Band gap, ionisation energy and surface energy: values for films with (11-20) faces

Calculations with PBEsol in VASP supplied the band gap, ionisation energy and surface energy shown below for 10 films with (11-20) faces.

```
crystal            crystal structure    film  band gap (eV)  ionisation energy (eV)  surface energy (J/m²)
GaInBiSb(11-20)                  R3m   4.5 Å          0.875                     4.6                    0.3
Ga2InSbAs2(11-20)               P3m1   8.4 Å          0.800                     4.8                    0.5
AlTlAsP(11-20)                  P3m1  12.3 Å          0.478                     4.8                    0.4
AlGaAsN(11-20)                  P3m1   7.0 Å          0.922                     4.9                    0.1
Al2InBP4(11-20)                 P3m1   9.4 Å          0.869                     5.0                    0.4
Cd4HgTe5(11-20)                  R3m   4.6 Å          1.807                     5.3                    0.2
Al3In2P5(11-20)                  R3m   8.0 Å          1.284                     5.5                    0.8
CuAgBrCl(11-20)                 P3m1   6.0 Å          1.525                     5.6                    0.0
ZnHgS2(11-20)                    R3m   5.9 Å          1.532                     5.8                    0.3
LiAlS2(11-20)                   P3m1   7.5 Å          2.694                     6.2                    0.3
```

At one end of the range stands LiAlS2(11-20), with an ionisation energy of 6.2 eV. At the other stands GaInBiSb(11-20), with 4.6 eV. Crystals with a higher ionisation energy tend to have a larger band gap as well, although the relation is not strict.

Compared with Cd4HgTe5(11-20), CuAgBrCl(11-20) has the higher ionisation energy (5.6 eV against 5.3 eV) and yet the smaller band gap (1.525 eV against 1.807 eV). The 3 crystals that contain gallium have a mean ionisation energy of 4.8 eV, against 5.5 eV for the others.